Using VASP 6.6.1 and r2SCAN+rVV10, the ionisation energy, band gap and electron affinity were calculated for 17 single layers, as listed in the table below. Before these calculations, all structures had been relaxed with PBE.

| crystal | ionisation energy (eV) | band gap (eV) | electron affinity (eV) |
|---|---|---|---|
| MoS3 | 6.81 | 1.3 | 5.463 |
| BiSbTe2Se | 5.39 | 0.9 | 4.499 |
| Sb2Te3 | 5.24 | 0.9 | 4.325 |
| MoO3 | 8.90 | 2.2 | 6.689 |
| LiAlI4 | 6.29 | 2.0 | 4.242 |
| ZrPb3S8 | 6.92 | 0.2 | 6.704 |
| V2Sn3O8 | 5.92 | 2.4 | 3.544 |
| ZnHgCl4 | 7.81 | 2.9 | 4.940 |
| Mo3Se4S2 | 5.72 | 1.6 | 4.110 |
| BiSb3Te6 | 5.29 | 0.9 | 4.360 |
| AgPb4ClO4 | 5.91 | 3.2 | 2.743 |
| WMoSe4 | 5.46 | 1.6 | 3.886 |
| MoSe2 | 5.57 | 1.5 | 4.025 |
| LiAlBr4 | 7.19 | 3.8 | 3.411 |
| ZrHfTiSe6 | 5.74 | 0.4 | 5.316 |
| In2S3 | 7.25 | 1.4 | 5.824 |
| LiAlCl4 | 8.00 | 5.3 | 2.671 |

Crystals with a larger band gap mostly have a smaller electron affinity. MoO3 and Sb2Te3 go against this: MoO3 has a band gap of 2.2 eV and Sb2Te3 one of 0.9 eV, but the electron affinity is 6.689 eV for MoO3 and 4.325 eV for Sb2Te3, so that of MoO3 is larger. For the 3 crystals that contain chlorine, the mean band gap is 3.8 eV, while the other crystals average 1.5 eV.